The table below lists the minimum optical phonon frequency, maximum zone-centre phonon frequency without LO shift and Young's modulus of 17 crystals of space group Cmmm, which we calculate with PET-OMat-S in UPET 0.3.1. We take the mean atomic mass from the formula, not from the calculations.

```
crystal      mean atomic mass (u)  min. optical phonon at Γ (cm⁻¹)  max. phonon at Γ, no LO shift (cm⁻¹)  Young's modulus (GPa)
VGaO4                          31                           -305.8                                   767                 252.03
TiNi2PdSi8                     41                            -82.3                                   377                 137.60
SrEuAl8                        46                             66.9                                   376                  65.74
Ti3Nb2WN6                      50                           -212.1                                   622                 266.44
ScZr2InN4                      50                            125.4                                   516                 281.67
TaAl6W                         66                             76.1                                   398                 204.18
Cd3SnS4                        73                             31.1                                   236                  74.61
Al6Ni2CuPt3                    77                             73.3                                   382                 124.08
NbTeO                          79                             77.7                                   480                 132.87
Al3PtRu2                       80                            105.9                                   340                 269.12
AlRe2B2                        84                             99.4                                   739                 324.35
Al2GaPtRu2                     87                             95.6                                   325                 251.07
Fe2NiPt                        91                            113.3                                   270                 245.16
AlIn3Pd2                       97                             50.4                                   219                  47.33
MnNi2Pd2Pt3                   121                             58.8                                   224                 176.59
AlIn3Au2                      128                             30.5                                   231                  52.43
Ba2Pd5Pt5                     149                             58.6                                   225                 138.21
```

The table shows a tendency for mean atomic mass to fall where maximum zone-centre phonon frequency without LO shift rises. One departure is seen for AlRe2B2, whose maximum zone-centre phonon frequency without LO shift of 739 cm⁻¹ is higher than the 376 cm⁻¹ of SrEuAl8, while its mean atomic mass of 84 u is higher than the 46 u of SrEuAl8. VGaO4 shows the highest maximum zone-centre phonon frequency without LO shift in the table, at 767 cm⁻¹, while AlIn3Pd2 has the lowest, at 219 cm⁻¹. On average, the maximum zone-centre phonon frequency without LO shift comes to 261 cm⁻¹ for the 4 crystals that contain palladium and to 437 cm⁻¹ for the rest.

We list imaginary phonon frequencies as negative numbers here. Any negative entry shows that the structure is unstable in this form.